Each of the 11 point defects in crystals that contain cobalt below appears with its substitution energy, change in volume per atom and distance to the site's neighbours, computed with MACE-MPA-0 in MACE.

| crystal | crystal structure | defect | substitution energy (eV) | change in volume (%) | mean distance to neighbours (Å) |
|---|---|---|---|---|---|
| MnCoB4 | Pmm2 | Ga-doped, cell of 24 atoms | 2.421 | 3.433 | 2.200 |
| FeCo2Ge | Heusler | Au-doped, cell of 32 atoms | 1.815 | 2.371 | 2.625 |
| CoNiSn4 | P4/mmm | Ag-doped, cell of 24 atoms | 0.981 | 3.652 | 2.858 |
| CoSi2 | I4/mmm | Zn-doped, +1% biaxial strain in the (001) plane, cell of 24 atoms | 0.967 | 0.647 | 2.400 |
| TaNbCo6 | P4/mmm | Mo-doped, cell of 32 atoms | 0.960 | −0.568 | 2.544 |
| MgCo2S4 | spinel | P-doped, cell of 28 atoms | 0.578 | 0.290 | 2.311 |
| Co3RhSi4 | R3 | Ga-doped, cell of 32 atoms | 0.525 | 0.734 | 2.633 |
| Ti2MnCo | Heusler | V-doped, cell of 32 atoms | 0.417 | −0.672 | 2.530 |
| Zr3Co2Ni2Si5 | Pmm2 | Fe-doped, cell of 24 atoms | 0.289 | −0.223 | 2.452 |
| Co3NiSi4 | R3 | Mn-doped, cell of 32 atoms | 0.070 | 0.248 | 2.535 |
| Fe2CoGe | F-43m | Al-doped, cell of 32 atoms | −0.702 | −0.103 | 2.500 |

Where the change in volume per atom is larger, the substitution energy is in most cases higher too. For Mn-doped Co3NiSi4 and Mo-doped TaNbCo6, the tendency is reversed. Although Mn-doped Co3NiSi4 has the larger change in volume per atom (0.248 % against −0.568 %), its substitution energy of 0.070 eV is lower than that of Mo-doped TaNbCo6, 0.960 eV. For substitution energy, the extremes are Ga-doped MnCoB4 with 2.421 eV and Al-doped Fe2CoGe with −0.702 eV.